## Table of mean nearest-neighbour distance, minimum optical phonon frequency and band gap, crystals that contain indium

7 crystals that contain indium are listed below with their mean nearest-neighbour distance, minimum optical phonon frequency and band gap. All values were calculated with PBE in Quantum ESPRESSO 7.5.

| crystal | structure | mean nearest-neighbour distance (Å) | min. optical phonon at Γ (cm⁻¹) | band gap (eV) |
|---|---|---|---|---|
| Al3InN4 | P3m1 | 1.93 | 95 | 1.3 |
| Al2InN3 | Cmc2_1 | 1.95 | 126 | 2.1 |
| LiInO2 | P-6m2 | 2.11 | 173 | 0.5 |
| In3SbAsP | P3m1 | 2.66 | 32 | 0.0 |
| InAlSb2 | R3m | 2.73 | 40 | 0.2 |
| Mg3In | Cu3Au type | 3.18 | 123 | 0.0 |
| YIn3 | Cu3Au type | 3.29 | 90 | 0.0 |

The mean band gap is 1.2 eV among the 3 crystals that contain aluminium and 0.1 eV among the others. In most cases, the mean nearest-neighbour distance is smaller where the band gap is larger. One case against the trend: for Al2InN3 the band gap is 2.1 eV and the mean nearest-neighbour distance is 1.95 Å, for Al3InN4 the band gap is 1.3 eV and the mean nearest-neighbour distance is 1.93 Å. The larger band gap here comes with the larger mean nearest-neighbour distance.